# Values of lattice parameter c, band gap and volume per atom obtained for crystals of space group Pmn2_1

For 6 crystals of space group Pmn2_1, the lattice parameter c, band gap and volume per atom were calculated with rSCAN using VASP, and the results are given in the following table.

```
crystal    c (Å)  band gap (eV)  volume per atom (Å³)
Li2AlGaO4  4.936            4.5                10.255
GaAlN2     5.085            3.5                10.866
Mg2TeSe    7.099            2.5                29.701
Li2AlFeO4  4.933            2.5                10.398
InAlN2     5.275            1.5                12.701
Hf2TiNbN4  5.264            0.0                10.797
```

The largest volume per atom in the table was that of Mg2TeSe (29.701 Å³), and the smallest was that of Li2AlGaO4 (10.255 Å³). The lattice parameter c and the volume per atom generally rose together: a larger lattice parameter c mostly went with a larger volume per atom. Compared with Li2AlFeO4, Li2AlGaO4 had a larger lattice parameter c, 4.936 Å against 4.933 Å, and yet a smaller volume per atom, 10.255 Å³ against 10.398 Å³, contrary to the tendency.

Not all of these crystals were necessarily accessible in practice. The calculations did not address this, and some structures were purely hypothetical.